**Crystals of space group R3 that contain oxygen: band gap and effective hole mass**

The band gap and effective hole mass of 10 crystals of space group R3 that contain oxygen in this table come from RPBE calculations in SIESTA. All geometries come from an earlier relaxation with PBEsol. The mean atomic mass is not a calculated result. It follows from the formula.

\begin{tabular}{lrrr}
\hline
crystal & band gap (eV) & hole mass (mₑ) & mean atomic mass (u) \\
\hline
ScFeBi2O6 & 1.1 & 4.16 & 61 \\
Li2NbBiO6 & 1.6 & 2.29 & 41 \\
MgCdGeSnO6 & 1.7 & 2.04 & 42 \\
In3BiO6 & 1.9 & 2.40 & 65 \\
MgZnGeSnO6 & 2.6 & 2.54 & 38 \\
Zn2SiSnO6 & 2.6 & 2.22 & 37 \\
MgZnSiSnO6 & 3.0 & 3.17 & 33 \\
NaLiTaNbO6 & 3.2 & 2.80 & 40 \\
Sc2Al3In3O12 & 3.3 & 3.53 & 35 \\
Li2TaNbO6 & 3.5 & 2.01 & 38 \\
\hline
\end{tabular}

Where the band gap is larger, the mean atomic mass is usually lower. The trend fails for Li2TaNbO6 against MgZnSiSnO6. Band gap: 3.5 eV and 3.0 eV. Mean atomic mass: 38 u and 33 u. So Li2TaNbO6 has the larger band gap, yet its mean atomic mass is higher. Mean band gap: 1.5 eV for the 3 crystals that contain bismuth, 2.8 eV for the rest. Band gap ranges from 1.1 eV for ScFeBi2O6 to 3.5 eV for Li2TaNbO6.